We calculated the lattice parameter c and lattice parameter b of 8 crystals of space group Pmc2_1 with optB88-vdW, using VASP, and collected the results in this table. No calculation is needed for the mean atomic mass, since the formula fixes it.

```
crystal	c (Å)	b (Å)	mean atomic mass (u)
ZnBeTe2	6.88	7.24	82
TiPtGe2	6.13	6.38	97
ZnBeS2	5.99	6.33	35
PdRuGe2	5.89	6.59	88
PdPtGe2	5.86	6.26	112
PdIrGe2	5.64	6.33	111
NiPtGe2	5.60	6.10	100
CoNiGe2	5.29	5.96	66
```

At 6.88 Å, the lattice parameter c of ZnBeTe2 is the largest lattice parameter c here. The smallest lattice parameter c is that of CoNiGe2, at 5.29 Å. In most cases, the crystals with a larger lattice parameter c also show a larger lattice parameter b. TiPtGe2 doesn't follow this tendency: its lattice parameter c is larger than that of PdRuGe2 (6.13 Å against 5.89 Å), yet its lattice parameter b is smaller (6.38 Å against 6.59 Å).